Listed here are 11 crystals that contain yttrium with their volume per atom and density, calculated at the MACE-MPA-0 level using MACE 0.3.16. The mean atomic mass is fixed by the formula of each crystal and is therefore not a calculated result.

```
crystal	structure	volume per atom (Å³)	density (g/cm³)	mean atomic mass (u)
Y2BiSb	P4/mmm	31.01	6.8	127.1
YCd4SbO4	P4/mmm	18.71	6.4	72.4
Y2O3	P6/mmm	19.10	3.9	45.2
Y2TiNiO6	P4/mmm	11.56	5.5	38.0
Na3YBr6	Fm-3m	36.14	2.9	63.7
Y3ScO6	Cm	13.38	5.1	40.8
YAlO3	Pnma	10.48	5.2	32.8
Y2Pt2BiSb	R3m	24.69	10.1	149.8
Y2PCl3	P4/mmm	27.75	3.1	52.5
YInAu2	Heusler	21.63	11.5	149.4
LaYRu6Sn4	P6/mmm	19.76	9.2	109.1
```

- Of the crystals in the table, Na3YBr6 has the largest volume per atom (36.14 Å³) and YAlO3 the smallest (10.48 Å³).
- Crystals with a larger volume per atom mostly have a higher mean atomic mass as well.
- The tendency does not hold for Na3YBr6 and YInAu2. The volume per atom is 36.14 Å³ for Na3YBr6 and 21.63 Å³ for YInAu2, so it is larger for Na3YBr6, whereas the mean atomic mass of Na3YBr6 (63.7 u) is lower than that of YInAu2 (149.4 u).
- Y2PCl3 and LaYRu6Sn4 also depart from the tendency. Although the volume per atom of Y2PCl3 is larger, at 27.75 Å³ compared with 19.76 Å³ for LaYRu6Sn4, its mean atomic mass (52.5 u) is lower than that of LaYRu6Sn4 (109.1 u).
- Crystals that contain oxygen, of which there are 5, average 14.65 Å³ in volume per atom, while the others average 26.83 Å³.

Such calculations cannot establish that all of these crystals can be made. Some of them have only been described on paper.